**Films with (101) faces: surface energy and mean nearest-neighbour distance**

With PET-OMat-S in UPET 0.3.1, we calculate the surface energy and mean nearest-neighbour distance of 11 films with (101) faces and list them below.

| crystal | crystal structure | film | surface energy (J/m²) | mean nearest-neighbour distance (Å) |
|---|---|---|---|---|
| Zr2Si(101) | I4/mcm | 8.2 Å | 1.88 | 2.72 |
| Fe2B(101) | I4/mcm | 6.4 Å | 2.74 | 2.05 |
| NiMo(101) | P4/nmm | 10.9 Å | 2.57 | 2.50 |
| CoMo2(101) | I4/mcm | 5.5 Å | 2.88 | 2.42 |
| Al2Cu(101) | I4/mcm | 9.5 Å | 1.06 | 2.51 |
| EuCo2Si2(101) | I4/mmm | 7.3 Å | 1.67 | 2.35 |
| SrNi2Ge2(101) | I4/mmm | 3.8 Å | 0.90 | 2.44 |
| CeFe2Si2(101) | I4/mmm | 7.3 Å | 2.02 | 2.22 |
| KNi2S2(101) | I4/mmm | 3.7 Å | 0.19 | 2.33 |
| Pt2Si(101) | I4/mmm | 9.8 Å | 1.27 | 2.42 |
| MoGe2(101) | I4/mmm | 9.3 Å | 1.47 | 2.66 |

Across the table, the surface energy and the mean nearest-neighbour distance vary without a clear pattern between them. We find the highest surface energy for CoMo2(101), at 2.88 J/m², and the lowest surface energy for KNi2S2(101), at 0.19 J/m². If we take the 3 crystals that contain molybdenum, their surface energy averages 2.31 J/m². The rest average 1.47 J/m².